## Crystals that contain titanium: density of states near the Fermi level, Fermi velocity, mean nearest-neighbour distance and density

The table below lists the density of states near the Fermi level, Fermi velocity, mean nearest-neighbour distance and density of 14 crystals that contain titanium, all calculated with rev-vdW-DF2 in CP2K 2026.2.

```
crystal,structure,DOS within 0.2 eV of the Fermi level (states/eV per atom),mean Fermi velocity (×10⁵ m/s),mean nearest-neighbour distance (Å),density (g/cm³)
TiTa,R-3m,1.5,4.1,2.93,10.7
TiTa,WC type,1.5,3.1,2.90,10.7
Ti2PtW,P4/mmm,0.6,3.9,2.72,12.7
HfTiGe2,Amm2,0.4,4.3,2.66,8.7
TiRu,CsCl type,0.3,7.2,2.66,8.5
Ti2AlCu,Pmmm,1.0,3.1,2.63,5.1
Ti2SiGe,Pmmm,0.6,3.6,2.63,5.3
TiSe2,CdI2 type,0.3,3.8,2.56,5.2
ZrTiN2,P4/mmm,0.4,7.3,2.21,6.4
ZrTiCN,R3m,0.3,6.5,2.21,6.2
TiNbN2,Pmm2,0.6,2.8,2.18,6.7
TiAlC2,P4/mmm,0.5,4.3,2.15,4.1
TiVCN,R3m,0.4,4.2,2.08,5.6
TiH2,fluorite,0.6,1.9,1.91,3.9
```

Of the crystals in the table, TiTa (R-3m) has the largest mean nearest-neighbour distance, 2.93 Å, and TiH2 the smallest, 1.91 Å. As a rule, the mean nearest-neighbour distance and the density rise together here, although the rule need not hold for every pair. A case that runs against it is Ti2AlCu, whose mean nearest-neighbour distance of 2.63 Å exceeds the 2.18 Å of TiNbN2, while its density of 5.1 g/cm³ is lower than the value for TiNbN2, 6.7 g/cm³.